The values in this table were calculated, not taken from elsewhere: onset of strong absorption and volume per atom for 7 crystals of space group P4/mmm, from r2SCAN runs in VASP.

```
crystal	onset of absorption above 10 per μm (eV)	volume per atom (Å³)
ZrSnPb2O6	3.925	13.88
Ba2HfTiO6	3.447	13.64
CaMg2AsN	1.804	17.08
CaMg2PN	1.944	16.54
CaMg2SbN	1.500	18.60
Sr2ZrTiO6	3.579	13.13
TaAlPb2O6	3.812	12.24
```

Of all the crystals in the table, ZrSnPb2O6 came out with the highest onset of strong absorption, 3.925 eV, while CaMg2SbN came out with the lowest onset of strong absorption, 1.500 eV. There was a general tendency for a larger volume per atom to go with a lower onset of strong absorption. One exception was ZrSnPb2O6: its volume per atom was larger than that of Sr2ZrTiO6 (13.88 Å³ against 13.13 Å³), yet its onset of strong absorption was higher (3.925 eV against 3.579 eV). Averaged over the 3 crystals that contain calcium, the onset of strong absorption was 1.749 eV. For the others the mean was 3.691 eV.